For each of 9 crystals that contain indium, the table gives elastic constant C13, band gap and transverse speed of sound. The values come from calculations with optB88-vdW, carried out in CP2K.

<table>
<tr><th>crystal</th><th>structure</th><th>C13 (GPa)</th><th>band gap (eV)</th><th>transverse speed of sound (km/s)</th></tr>
<tr><td>InCuTe2</td><td>I-42d</td><td>35.57</td><td>0.0</td><td>1.76</td></tr>
<tr><td>LiInSe2</td><td>P-4m2</td><td>27.28</td><td>1.1</td><td>1.84</td></tr>
<tr><td>In2SbAs</td><td>R3m</td><td>22.99</td><td>0.0</td><td>1.93</td></tr>
<tr><td>InBSb2</td><td>R3m</td><td>32.44</td><td>0.0</td><td>1.98</td></tr>
<tr><td>AlIn2Sb2As</td><td>I-4m2</td><td>33.10</td><td>0.0</td><td>2.15</td></tr>
<tr><td>AlIn2Sb2P</td><td>I-4m2</td><td>34.61</td><td>0.0</td><td>2.28</td></tr>
<tr><td>AlInSbAs</td><td>P3m1</td><td>22.46</td><td>0.0</td><td>2.32</td></tr>
<tr><td>AlInAsP</td><td>P3m1</td><td>31.04</td><td>0.5</td><td>2.85</td></tr>
<tr><td>InAlN2</td><td>P3m1</td><td>83.68</td><td>0.9</td><td>3.78</td></tr>
</table>

Across the table, the elastic constant C13 ranges from 22.46 GPa for AlInSbAs to 83.68 GPa for InAlN2. A relation between transverse speed of sound and elastic constant C13 cannot be made out from these values.

Whether each of these crystals can be synthesized is not established by these calculations, and some are known only as hypothetical structures.